# Calculated maximum zone-centre phonon frequency without LO shift and minimum optical phonon frequency of crystals that contain barium

Calculated with SevenNet-0 in SevenNet 0.13.0, the maximum zone-centre phonon frequency without LO shift and minimum optical phonon frequency of 9 crystals that contain barium are summarized in the following table. The column of mean atomic masses follows from the composition alone and required no calculation.

| crystal | mean atomic mass (u) | max. phonon at Γ, no LO shift (cm⁻¹) | min. optical phonon at Γ (cm⁻¹) |
|---|---|---|---|
| Ba2WPbO6 (I4/m) | 76 | 757 | −66 |
| BaSrNb2O6 (Fm-3m) | 51 | 716 | 64 |
| BaSrZr2Te6 (P-6m2) | 117 | 157 | −44 |
| Rb2Ba3Sr3 (R3m) | 106 | 106 | 39 |
| BaSrHf2O6 (P4/mmm) | 68 | 748 | 33 |
| Ba2GeTe3 (P-3m1) | 122 | 143 | −93 |
| Ba3CdO4 (Amm2) | 74 | 366 | −183 |
| BaTiO2 (R3m) | 54 | 585 | 80 |
| Ba2NbBiO6 (Amm2) | 67 | 739 | 45 |

BaTiO2 shows the highest minimum optical phonon frequency in the set, 80 cm⁻¹, and Ba3CdO4 the lowest, −183 cm⁻¹. A higher mean atomic mass mostly goes together with a lower minimum optical phonon frequency. For BaSrZr2Te6 and Ba3CdO4, the trend does not hold: the mean atomic mass is 117 u for BaSrZr2Te6 and 74 u for Ba3CdO4, whereas the minimum optical phonon frequency is −44 cm⁻¹ and −183 cm⁻¹, respectively, so the minimum optical phonon frequency of BaSrZr2Te6 is higher. Where a frequency in the table is negative, it represents an imaginary mode, and the structure cannot be regarded as stable in this form.